**The band gap and mean nearest-neighbour distance of crystals that contain yttrium**

The table below lists the band gap and mean nearest-neighbour distance of 11 crystals that contain yttrium. All values were calculated with revPBE using SIESTA 5.4.2.

<table>
<tr><th>crystal</th><th>structure</th><th>band gap (eV)</th><th>mean nearest-neighbour distance (Å)</th></tr>
<tr><td>YGaN2</td><td>P3m1</td><td>0.8</td><td>2.07</td></tr>
<tr><td>YAl2InN4</td><td>Pmmm</td><td>0.7</td><td>2.26</td></tr>
<tr><td>LiY3Cd2Pd2</td><td>R-3m</td><td>0.0</td><td>2.91</td></tr>
<tr><td>YZn2InSi2N6</td><td>P1</td><td>1.8</td><td>1.88</td></tr>
<tr><td>YScInN3</td><td>I4mm</td><td>0.7</td><td>2.29</td></tr>
<tr><td>YMg</td><td>CsCl type</td><td>0.0</td><td>3.32</td></tr>
<tr><td>YNbO4</td><td>P2/c</td><td>3.3</td><td>1.99</td></tr>
<tr><td>Y3GaN4</td><td>P-43m</td><td>0.5</td><td>2.16</td></tr>
<tr><td>YRe2SiC</td><td>Cmcm</td><td>0.0</td><td>2.22</td></tr>
<tr><td>YZnSiN3</td><td>Cc</td><td>2.4</td><td>1.89</td></tr>
<tr><td>YNiBi</td><td>half-Heusler</td><td>0.3</td><td>2.82</td></tr>
</table>

The mean nearest-neighbour distance ranges from 1.88 Å for YZn2InSi2N6 to 3.32 Å for YMg. Crystals with a larger band gap tend to have a smaller mean nearest-neighbour distance.

Comparison of YScInN3 with YRe2SiC shows a departure from this pattern. The band gap of YScInN3 is larger (0.7 eV compared with 0.0 eV), whereas its mean nearest-neighbour distance is larger (2.29 Å compared with 2.22 Å). A similar exception is presented by YNbO4 relative to YZn2InSi2N6. The band gap of YNbO4 is larger (3.3 eV against 1.8 eV), while its mean nearest-neighbour distance is larger, with 1.99 Å compared with 1.88 Å.